This table covers elastic constant C11, shear modulus and transverse speed of sound for 10 crystals of two elements. The numbers come from calculations. They were run in UPET 0.3.1 with PET-OMat-S.

<table>
<tr><th>crystal</th><th>C11 (GPa)</th><th>shear modulus (GPa)</th><th>transverse speed of sound (km/s)</th></tr>
<tr><td>Cr3Si (Fm-3m)</td><td>235.34</td><td>90</td><td>3.73</td></tr>
<tr><td>Nb2Mo3 (R-3m)</td><td>320.52</td><td>77</td><td>2.86</td></tr>
<tr><td>NiSe (NiAs type)</td><td>151.85</td><td>27</td><td>1.92</td></tr>
<tr><td>GeO2 (R32)</td><td>49.94</td><td>15</td><td>2.24</td></tr>
<tr><td>Si3N4 (Fd-3m)</td><td>524.98</td><td>249</td><td>7.94</td></tr>
<tr><td>GaN (rock salt)</td><td>308.37</td><td>131</td><td>4.29</td></tr>
<tr><td>MgTe (rock salt)</td><td>92.63</td><td>32</td><td>2.59</td></tr>
<tr><td>Zn6Mo (Fm-3m)</td><td>140.53</td><td>53</td><td>2.75</td></tr>
<tr><td>LiCl (rock salt)</td><td>51.39</td><td>20</td><td>3.15</td></tr>
<tr><td>Ti3Cu (Pm-3n)</td><td>226.09</td><td>61</td><td>3.33</td></tr>
</table>

A higher transverse speed of sound mostly goes with a higher shear modulus. The link is not strict. Not every pair fits. LiCl has the higher transverse speed of sound, 3.15 km/s compared with 2.59 km/s for MgTe. Its shear modulus, 20 GPa, is lower than the 32 GPa of MgTe. Si3N4 has the highest transverse speed of sound in the table, at 7.94 km/s. NiSe has the lowest, at 1.92 km/s.